## Crystals of three elements: calculated elastic constant C11, Debye temperature and Poisson's ratio

For 6 crystals of three elements, the elastic constant C11, Debye temperature and Poisson's ratio were calculated with RPBE using the unnamed plane-wave code, and the values are given below.

\begin{tabular}{lrrr}
\hline
crystal & C11 (GPa) & elastic Debye temperature (K) & Poisson's ratio \\
\hline
Mg3GaN (Pm-3m) & 116 & 507 & 0.212 \\
Mg3GaC (Pm-3m) & 114 & 462 & 0.233 \\
Mg3GaP (Pm-3m) & 80 & 318 & 0.300 \\
CdHg2Te3 (P3m1) & 49 & 136 & 0.314 \\
CdHg2Se3 (P3m1) & 60 & 153 & 0.334 \\
CdHg2S3 (P3m1) & 72 & 180 & 0.338 \\
\hline
\end{tabular}

The crystals are ranked identically by Debye temperature and by elastic constant C11. For Mg3GaN a Debye temperature of 507 K was obtained, the highest in the set, and for CdHg2Te3 one of 136 K, the lowest.

The mean Debye temperature is 156 K for the 3 crystals that contain cadmium and 429 K for all others. The Debye temperature is seen to fall at every step of the series CdHg2S3 180 K, CdHg2Se3 153 K, CdHg2Te3 136 K, in which a single element is replaced by the next one down its group.